## Crystals that contain barium, calculated mean nearest-neighbour distance and density

The table below lists the mean nearest-neighbour distance and density of 14 crystals that contain barium, calculated with MACE-MPA-0+D3(BJ) in MACE.

| crystal | mean nearest-neighbour distance (Å) | density (g/cm³) |
|---|---|---|
| BaI2 (P-62m) | 3.5292 | 5.270 |
| Cs2BaPbBr6 (P4/mmm) | 3.2555 | 3.974 |
| BaSrZr2O6 (Cmmm) | 2.2376 | 5.677 |
| Ba2SrSn3O9 (Cmmm) | 2.2299 | 6.764 |
| Ba2Sr2ZrHf3O12 (P-1) | 2.2094 | 7.360 |
| Ba2ScTaO6 (Fm-3m) | 2.2039 | 7.017 |
| Ba2LaTaO6 (C2/m) | 2.1915 | 7.029 |
| BaHf2PbO6 (Amm2) | 2.1780 | 9.125 |
| Ba2ZrHf3Sn2O12 (Cm) | 2.1693 | 7.507 |
| Ba2ZrTiO6 (Pmm2) | 2.1515 | 5.957 |
| BaSrZrTiO6 (I-4) | 2.1470 | 5.640 |
| BaLi2Ta2O7 (I4/mmm) | 2.0601 | 7.030 |
| BaCaTi2O6 (Pmm2) | 2.0420 | 4.943 |
| BaSrAs4O12 (P2/m) | 1.9437 | 4.981 |

We found no clear connection between the density and the mean nearest-neighbour distance of these crystals.